### Computed distance to the site's neighbours and change in volume per atom across point defects in crystals that contain silicon

The table below lists distance to the site's neighbours and change in volume per atom for 14 point defects in crystals that contain silicon. All values were calculated with PET-OMat-S in UPET.

\begin{tabular}{lrrrr}
\hline
crystal & crystal structure & defect & mean distance to neighbours (Å) & change in volume (\%) \\
\hline
Si3GeO8 & Immm & Fe-doped, cell of 36 atoms & 1.94 & 2.35 \\
CrCo2Si & Heusler & Sn-doped, cell of 32 atoms & 2.56 & 2.52 \\
MnSi & P2\_13 & 25\% Zn & 2.65 & 5.48 \\
CoNi3Si8 & Pm-3m & Au-doped, cell of 24 atoms & 2.51 & 4.15 \\
TiNiSi & half-Heusler & Rh-doped, cell of 24 atoms & 2.47 & 1.98 \\
SiGe & Cc & Ga-doped, cell of 32 atoms & 2.42 & 0.66 \\
Si9Ge & R3m & Al-doped, cell of 40 atoms & 2.42 & 0.86 \\
PdPtSi2 & P2\_1/m & 25\% Al, −2\% biaxial strain in the (100) plane & 2.62 & 0.55 \\
Si14GeSn & P-42m & Ga-doped, cell of 32 atoms & 2.42 & 0.71 \\
RuSi & CsCl type & 12.5\% Pd & 2.58 & 1.70 \\
TiSiC2 & P3m1 & N-doped, cell of 36 atoms & 1.99 & -0.62 \\
HfIrSi2 & Pmn2\_1 & Ga-doped, cell of 32 atoms & 2.69 & 0.44 \\
Si7Ge & P-43m & As-doped, cell of 32 atoms & 2.44 & -0.16 \\
CdSiP2 & I-42d & Ge-doped, cell of 32 atoms & 2.35 & 0.78 \\
\hline
\end{tabular}

We find no clear connection between the change in volume per atom and the distance to the site's neighbours in this set. In this set, the change in volume per atom spans −0.62 % (N-doped TiSiC2) to 5.48 % (MnSi with 25% Zn).